Table of band gaps, crystals of space group Cmce

The table below lists the band gaps of 8 crystals of space group Cmce, calculated with r2SCAN+D3(BJ) in VASP 6.6.1. The mean atomic mass is derived from the formula alone and does not come from the calculations.

| crystal | mean atomic mass (u) | band gap (eV) |
|---|---|---|
| I | 127 | 1.18 |
| ZrTe2 | 115 | 0.00 |
| Br | 80 | 1.65 |
| As | 75 | 0.00 |
| SnO | 67 | 1.64 |
| Se2C | 57 | 2.10 |
| Cl | 35 | 2.72 |
| CO2 | 15 | 7.22 |

The mean atomic mass and the band gap tend to move in opposite directions: where the mean atomic mass is higher, the band gap is mostly smaller. The tendency does not hold for I and As. Although the mean atomic mass of I is higher (127 u, compared with 75 u), its band gap of 1.18 eV is larger than the 0.00 eV of As.